### Crystals with the antifluorite structure: elastic constant C44, volume per atom, elastic constant C11 and elastic constant C12

Using MACE with MACE-MPA-0, we calculated the elastic constant C44, volume per atom, elastic constant C11 and elastic constant C12 of 13 crystals with the antifluorite structure. Here are the numbers.

```
crystal  C44 (GPa)  volume per atom (Å³)  C11 (GPa)  C12 (GPa)
Co2P            84                11.350        383      120.1
In2Pt           33                22.654        109       67.6
Ti2Pt           25                19.013        146       94.7
Li2Te           25                23.048         47       14.5
Li2S            33                15.680         78       18.5
Al2Ru           45                16.895        150      111.5
Pd2Si           41                15.696        204      104.1
Li2Se           30                18.451         67       20.1
Zn2Ge           16                18.317         62       59.7
Li2O            46                 8.449        191       30.6
Rh2Bi           22                19.825        158      119.5
Ga2Pt           22                18.072        104       82.2
Al2Ir           55                17.018        180      117.5
```

The largest volume per atom in the table belongs to Li2Te (23.048 Å³), and the smallest to Li2O (8.449 Å³). As a rule of thumb for this table, the larger the volume per atom, the lower the elastic constant C44, although the trend is not strict. For In2Pt against Ga2Pt it works the other way: the larger volume per atom belongs to In2Pt (22.654 Å³ against 18.072 Å³), but the elastic constant C44 of In2Pt is higher (33 GPa against 22 GPa). The series Li2O 8.449 Å³, Li2S 15.680 Å³, Li2Se 18.451 Å³, Li2Te 23.048 Å³ differs in one element only, taken further down the same group each time. The volume per atom goes up at each step.